## Table: band gap, volume per atom and effective electron mass of crystals that contain barium

The table below lists the band gap, volume per atom and effective electron mass of 13 crystals that contain barium, calculated with PBEsol in VASP 6.6.1.

| crystal | structure | band gap (eV) | volume per atom (Å³) | electron mass (mₑ) |
|---|---|---|---|---|
| Ba3Ta2ZnO9 | P-3m1 | 3.4 | 13.6 | 0.8 |
| BaSrZrSnO6 | P4mm | 2.5 | 14.1 | 0.3 |
| BaSrZrHfO6 | P4/nmm | 3.4 | 14.2 | 0.5 |
| Ba2Zr3SnO9 | P4/mmm | 3.1 | 14.5 | 1.0 |
| Ba2LiAlO4 | P4/mmm | 1.8 | 14.8 | 0.4 |
| Ba3SrSi4N8 | Cm | 2.8 | 14.8 | 1.0 |
| BaCaSnO4 | Cmc2_1 | 2.6 | 15.0 | 0.4 |
| Ba3Mn2O8 | R-3m | 1.0 | 15.1 | 1.6 |
| BaSrO4 | Amm2 | 2.3 | 19.1 | 1.0 |
| BaLiAgGeSe4 | I-4 | 0.6 | 25.4 | 0.4 |
| Ba3Lu2S6 | I4/mmm | 1.4 | 28.5 | 0.9 |
| BaSe2 | I4/mmm | 0.9 | 31.8 | 0.7 |
| Ba4Se3O | Pm-3m | 1.3 | 32.3 | 0.4 |

There is a general tendency for the band gap to fall as the volume per atom rises: a larger volume per atom mostly goes with a smaller band gap. Compare Ba4Se3O with BaLiAgGeSe4: Ba4Se3O has the larger volume per atom (32.3 Å³ against 25.4 Å³) but the larger band gap (1.3 eV against 0.6 eV). Comparing Ba2Zr3SnO9 with BaSrZrSnO6 gives another counter-example: the volume per atom of Ba2Zr3SnO9 is 14.5 Å³ and that of BaSrZrSnO6 is 14.1 Å³, so Ba2Zr3SnO9 has the larger volume per atom, but its band gap is larger, at 3.1 eV against 2.5 eV.